## Table of band gaps for crystals of three elements

Here are calculated band gaps for 6 crystals of three elements. The calculations were done with mBJ in VASP. All structures come from an earlier relaxation with HSE06+D3. The mean atomic mass column comes from the chemical formula alone.

```
crystal	structure	band gap (eV)	mean atomic mass (u)
HgH6C2	P2_1/c	5.6	26
MgH6C2	P2_1/c	5.4	6
CdH6C2	P2_1/c	5.1	16
P4Se3S3	P2_1	2.7	46
Zr2PtS6	P-31m	1.8	63
Bi2TeSe2	R-3m	1.2	141
```

On the whole, mean atomic mass falls as band gap rises in this table, with some exceptions. One exception is HgH6C2: its band gap is larger than that of MgH6C2 (5.6 eV against 5.4 eV), yet its mean atomic mass is higher (26 u against 6 u). Of the entries, 3 contain carbon. Their mean band gap is 5.4 eV, while the other crystals come to 1.9 eV.